# Worked example: band gaps of crystals of space group Cm

Using PBEsol as implemented in GPAW, the band gaps were calculated for 9 crystals of space group Cm. The results are shown below. The structures were not relaxed with the same method: that step was done earlier with PBE. The mean atomic mass in the table is simply derived from the formula of each crystal.

```
crystal      band gap (eV)  mean atomic mass (u)
AlGaIn3As5           0.000                    82
Zn3Cd5Te8            0.558                   111
AlIn5Sb6             0.000                   111
Al2Ga2As3P           0.845                    56
Al2GaN3              3.119                    28
Al8GaInAs10          1.134                    57
GaIn4As4P            0.000                    86
ZnBeO2               2.540                    27
SrHfSb6              0.000                   125
```

Crystals with a higher mean atomic mass mostly have a smaller band gap. Check Zn3Cd5Te8 and AlGaIn3As5 for yourself. Zn3Cd5Te8 has the higher mean atomic mass (111 u, against 82 u for AlGaIn3As5), yet its band gap (0.558 eV) is larger than that of AlGaIn3As5 (0.000 eV).